The table below lists the maximum gap near the Fermi level, defect formation energy, outward shift of the neighbours and maximum shift of a host atom of 8 point defects in crystals that contain cobalt, all calculated with r2SCAN in the unnamed plane-wave code.

| crystal | crystal structure | defect | max. gap near the Fermi level (eV) | defect formation energy (eV) | mean outward shift of neighbours (Å) | max. shift of a host atom (Å) |
|---|---|---|---|---|---|---|
| TiCoSb | half-Heusler | Co vacancy, cell of 23 atoms | 0.72 | 2.133 | 0.0 | 0.1 |
| NaCoO2 | R-3m | Na vacancy, cell of 27 atoms | 1.52 | 2.357 | 0.0 | 0.1 |
| MgCo2O4 | spinel | O vacancy, cell of 27 atoms | 1.46 | 4.486 | −0.1 | 0.1 |
| CoSbS | P2_13 | S-on-Sb antisite, cell of 24 atoms | 0.59 | 0.504 | −0.1 | 0.2 |
| LiCoO2 | R-3m | Co vacancy, cell of 27 atoms | 1.02 | 3.936 | 0.2 | 0.2 |
| LiAlCo4Se8 | F-43m | Li-on-Co antisite, cell of 28 atoms | 0.28 | 0.162 | 0.2 | 0.3 |
| Al2CoO4 | spinel | O vacancy, cell of 55 atoms | 1.51 | 6.430 | −0.1 | 0.3 |
| Ba2CoO4 | Pnma | O vacancy (5-fold site), cell of 27 atoms | 0.84 | 2.443 | 0.2 | 0.5 |

At the top end of the maximum gap near the Fermi level range sits the Na vacancy in NaCoO2 with 1.52 eV, and at the bottom end sits the Li-on-Co antisite in LiAlCo4Se8 with 0.28 eV. Crystals with a higher defect formation energy tend to have a larger maximum gap near the Fermi level as well, though there are exceptions. Counterexample: the O vacancy in MgCo2O4, defect formation energy 4.486 eV, maximum gap near the Fermi level 1.46 eV, against the Na vacancy in NaCoO2, defect formation energy 2.357 eV, maximum gap near the Fermi level 1.52 eV. The defect formation energy is higher for the O vacancy in MgCo2O4, the maximum gap near the Fermi level smaller.